Crystals of space group P3m1: calculated Fermi velocity and density of states near the Fermi level

Calculations were carried out with FLEUR at the LDA level for 13 crystals of space group P3m1. The Fermi velocity and density of states near the Fermi level obtained are listed below. All structures had been relaxed previously, using PBEsol. The mean atomic mass is not a result of the calculations but follows directly from the chemical formula.

```
crystal   mean Fermi velocity (×10⁵ m/s)  DOS within 0.2 eV of the Fermi level (states/eV per atom)  mean atomic mass (u)
InAgAuPd                           8.640                                                      0.303                131.52
InAuPdGe                           8.219                                                      0.411                122.71
CuAgIrRu                           4.672                                                      0.759                116.18
MnFePt                             2.124                                                      1.577                101.95
TaNbC                              3.374                                                      0.323                 95.29
TiWSi                              2.257                                                      0.600                 86.60
WMoSiC                             4.406                                                      0.345                 79.97
RuWN2                              3.740                                                      0.563                 78.23
TiTaN2                             2.813                                                      0.708                 64.21
Fe2CoNi                            2.133                                                      1.762                 57.33
TiMoN                              4.968                                                      0.401                 52.61
NbGaN2                             3.780                                                      0.397                 47.66
NbAlN2                             3.093                                                      0.441                 36.98
```

A tendency is observed for the density of states near the Fermi level to be lower where the Fermi velocity is higher. Not every pair fits. For InAuPdGe the Fermi velocity is 8.219 ×10⁵ m/s and the density of states near the Fermi level is 0.411 states/eV per atom. For TaNbC they are 3.374 ×10⁵ m/s and 0.323 states/eV per atom. The density of states near the Fermi level of InAuPdGe is higher, although its Fermi velocity is higher. The density of states near the Fermi level ranges from 0.303 states/eV per atom for InAgAuPd to 1.762 states/eV per atom for Fe2CoNi.